### Density of states near the Fermi level and work function of films with (001) faces

The table below lists the density of states near the Fermi level and work function of 17 films with (001) faces. All values were calculated with r2SCAN in VASP. The crystal structures had been relaxed beforehand with PBEsol.

```
crystal           crystal structure                     film  DOS within 0.2 eV of the Fermi level (states/eV per atom)  work function (eV)
Al2CoNi(001)                   P2_1                    9.1 Å                                                      0.580                4.46
Ag4Au3Sn8(001)                    –  10 Å, Ag at the surface                                                      0.434                4.15
Pd4Se(001)                  P-42_1c                   11.3 Å                                                      0.582                4.72
LaC2(001)                         –   13 Å, C at the surface                                                      0.317                3.86
Ti(001)                         fcc                    4.1 Å                                                      1.218                4.06
CoNiSiGe(001)                P2_1/m                    5.8 Å                                                      0.538                4.51
Ti2Zn(001)                   I4/mmm                   10.7 Å                                                      1.236                3.96
Ti2Ta2Nb2C3(001)               C2/m                   14.5 Å                                                      0.624                4.52
Ti2NbN3(001)                 I4/mmm                   19.2 Å                                                      0.418                3.09
Al2Cu(001)                     P2/m                   13.2 Å                                                      0.333                4.19
PtSi(001)                      Pnma                    5.9 Å                                                      0.495                4.81
Hf3C2N(001)                  I4/mmm                   20.6 Å                                                      0.162                3.23
Pt2W5Si5Ge3(001)                  –  12 Å, Pt at the surface                                                      0.532                5.08
NbCr2B3(001)                      –   9 Å, Nb at the surface                                                      0.628                3.70
HfSi(001)                      Pnma                   10.4 Å                                                      0.569                4.08
HfSi2(001)                        –   9 Å, Hf at the surface                                                      0.325                4.40
Pd3As4P2(001)                     –    9 Å, P at the surface                                                      0.260                4.78
```

Of the crystals in the table, Ti2Zn(001) had the highest density of states near the Fermi level, at 1.236 states/eV per atom, and Hf3C2N(001) the lowest, at 0.162 states/eV per atom. No clear relation between the density of states near the Fermi level and the work function was evident in this table. Separating the 4 crystals that contain titanium from the others gave a mean density of states near the Fermi level of 0.874 states/eV per atom for the former and 0.443 states/eV per atom for the latter.